Calculated surface energy and density of states near the Fermi level for films that contain magnesium

We look at 12 films that contain magnesium in this table. The surface energy and density of states near the Fermi level were calculated with PBE, using Quantum ESPRESSO.

```
crystal         crystal structure    film  surface energy (J/m²)  DOS within 0.2 eV of the Fermi level (states/eV per atom)
MgPtO2(11-20)                R-3m   7.4 Å                    0.8                                                        0.9
Mg2Zn(001)                   C2/c  12.4 Å                    0.6                                                        0.4
Ca2MgPdPt(100)               Imm2   4.3 Å                    0.8                                                        0.4
Ca6MgAu(100)                 C2/m  11.8 Å                    0.4                                                        1.0
Mg2Pb(111)           antifluorite  15.9 Å                    0.4                                                        0.1
MgPtSb(110)          half-Heusler   6.7 Å                    0.9                                                        0.6
MgHf2IN3(110)              P4/mmm  11.2 Å                    0.5                                                        0.3
Mg2Ag5(001)                  C2/m   6.6 Å                    1.0                                                        0.3
MgIn(110)                  P4/mmm  13.9 Å                    0.5                                                        0.5
LaMgHg2(110)              Heusler   7.9 Å                    0.7                                                        0.9
BaSrMg2(010)                   Cm   6.1 Å                    0.5                                                        1.4
LiMgHgPd(110)               F-43m   9.2 Å                    0.8                                                        0.5
```

Sort the crystals by the density of states near the Fermi level, and the surface energy shows no clear pattern. Of all crystals here, BaSrMg2(010) has the highest density of states near the Fermi level: 1.4 states/eV per atom. Mg2Pb(111) has the lowest density of states near the Fermi level: 0.1 states/eV per atom.